Calculated values: band gaps of crystals that contain boron

For 11 crystals that contain boron I calculated band gaps with HSE06@PBE. The runs were done in GPAW 26.7.0, and the results are in the table. The structures had been relaxed with PBEsol beforehand. Note on the mass column: it is determined by the formula and involves no calculation.

```
crystal	structure	band gap (eV)	mean atomic mass (u)
AlBBiAs	R3m	0.89	80
InBSbP	R3m	1.01	70
Ga2InBP4	Pm	1.06	49
Ag4BN2Cl	P4/mmm	1.10	63
AlGaIn5BP8	Pm	1.14	58
AlBSbP	P3m1	1.25	48
AlInBN3	P3m1	1.41	32
B8P3N5	Cm	2.00	16
Li3BN2	I4_1/amd	4.50	10
Al4GaBN6	Cm	5.28	23
BaAl2B2O7	R32	6.45	27
```

Band gap ranges from 0.89 eV for AlBBiAs to 6.45 eV for BaAl2B2O7. Crystals with a higher mean atomic mass tend to have a smaller band gap, though not without exceptions. The tendency breaks for BaAl2B2O7 and B8P3N5. Although the mean atomic mass of BaAl2B2O7 (27 u) is higher than that of B8P3N5 (16 u), the band gap of BaAl2B2O7 (6.45 eV) is larger than that of B8P3N5 (2.00 eV). 5 of the crystals contain phosphorus. Their mean band gap is 1.29 eV, compared with 3.27 eV for the rest.